## Tellurium vacancies in crystals that contain selenium: maximum gap near the Fermi level and defect formation energy

The table below lists maximum gap near the Fermi level and defect formation energy for 13 tellurium vacancies in crystals that contain selenium. These are calculated values, obtained with PBE using GPAW.

```
crystal      crystal structure                                                       defect  max. gap near the Fermi level (eV)  defect formation energy (eV)
Zn4TeSe3                 P-43m                                 Te vacancy, cell of 31 atoms                                1.28                           2.9
Zn4Te2SeS                 Amm2                                 Te vacancy, cell of 31 atoms                                1.07                           2.9
Cd5Te3Se2                   Cm                   Te vacancy (site 2 of 3), cell of 29 atoms                                0.91                           2.4
Zn2TeSe                   P3m1                   Te vacancy (site 2 of 2), cell of 31 atoms                                0.80                           2.8
CdHgTeSe                   R3m                                 Te vacancy, cell of 27 atoms                                0.72                           1.5
GeSb2Te3Se                   –  Te vacancy (next to 3 Ge and 3 Sb), sheet, cell of 27 atoms                                0.41                           1.4
GaSb3Te4Se2                  –            Te vacancy (site 2 of 4), sheet, cell of 19 atoms                                0.39                           1.0
Ge7Te4SeS2                  Cm                   Te vacancy (site 4 of 4), cell of 41 atoms                                0.34                           2.2
Sb4Te5Se                    Cm                   Te vacancy (site 5 of 5), cell of 29 atoms                                0.32                           1.4
Cd2TeSe                    R3m                   Te vacancy (site 2 of 2), cell of 31 atoms                                0.30                           2.4
Sb2Te2Se                    Pm                   Te vacancy (site 1 of 4), cell of 29 atoms                                0.28                           1.2
Sb2As2Te5Se                 Cm                   Te vacancy (site 3 of 5), cell of 29 atoms                                0.23                           1.2
BiSb3Te3Se3                 P1         Te vacancy (next to 1 Bi and 2 Sb), cell of 29 atoms                                0.21                           1.2
```

The mean defect formation energy is 2.9 eV for the 3 crystals that contain zinc and 1.6 eV for all the others. If you compare maximum gaps near the Fermi level and defect formation energies, the crystals with the larger maximum gaps near the Fermi level mostly also have the higher defect formation energies. An example that does not fit is the Te vacancy in GeSb2Te3Se against the Te vacancy in Cd2TeSe: 0.41 eV against 0.30 eV in maximum gap near the Fermi level, but 1.4 eV against 2.4 eV in defect formation energy, so the defect formation energy of the Te vacancy in GeSb2Te3Se is lower. The defect energies are for neutral defects, with atoms exchanged with the pure elements.